# Computed change in volume per atom and distance to the site's neighbours across point defects in crystals that contain sulfur

Here are 17 point defects in crystals that contain sulfur, with their change in volume per atom and distance to the site's neighbours as calculated with PBE using VASP.

| crystal | crystal structure | defect | change in volume (%) | mean distance to neighbours (Å) |
|---|---|---|---|---|
| Ti2CuS4 | spinel | Zn-doped, cell of 28 atoms | 0.931 | 2.31 |
| Mg2Zn3CdS6 | P3m1 | Cu-doped, cell of 36 atoms | −1.334 | 2.32 |
| CuS2 | Pa-3 | 12.5% Te | 6.968 | 2.40 |
| ZnCdSeS | P3m1 | P-doped, cell of 32 atoms | −1.044 | 2.46 |
| Cr2CdS4 | spinel | Au-doped, cell of 28 atoms | −1.547 | 2.46 |
| CuHgSBr | Pmma | 25% Se | −0.478 | 2.47 |
| NiS | NiAs type | Se-doped, cell of 36 atoms | 0.884 | 2.48 |
| TaCuS2 | P6_3mc | Zr-doped, cell of 32 atoms | 1.347 | 2.56 |
| Zn3TeSeS | P3m1 | Sb-doped, cell of 24 atoms | 1.879 | 2.58 |
| Zn3Se2S | Imm2 | 25% Sb | 3.708 | 2.61 |
| Cd3Hg2SeS4 | R3m | 25% In | 1.395 | 2.62 |
| ReTeS | F-43m | In-doped, cell of 24 atoms | 6.983 | 2.65 |
| CdSbS2Cl | Pnma | 25% Se | 0.218 | 2.71 |
| Cd5Te2Se2S | R3m | 16.7% Sb | −0.300 | 2.78 |
| Cd2HgSeS2 | P3m1 | Cl-doped, cell of 24 atoms | 1.514 | 2.84 |
| SnPbTeS | R3m | In-doped, cell of 28 atoms | −2.464 | 3.02 |
| SnPb3S4 | P4/mmm | 12.5% I | 6.131 | 3.17 |

Looking at change in volume per atom alone, In-doped ReTeS leads with 6.983 %, and In-doped SnPbTeS trails with −2.464 %. Whatever connection there may be between distance to the site's neighbours and change in volume per atom, it does not show up in these numbers. Cd3Hg2SeS4 with 25% In and In-doped ReTeS have nearly the same distance to the site's neighbours, 2.62 Å and 2.65 Å, but clearly different changes in volume per atom: 1.395 % and 6.983 %.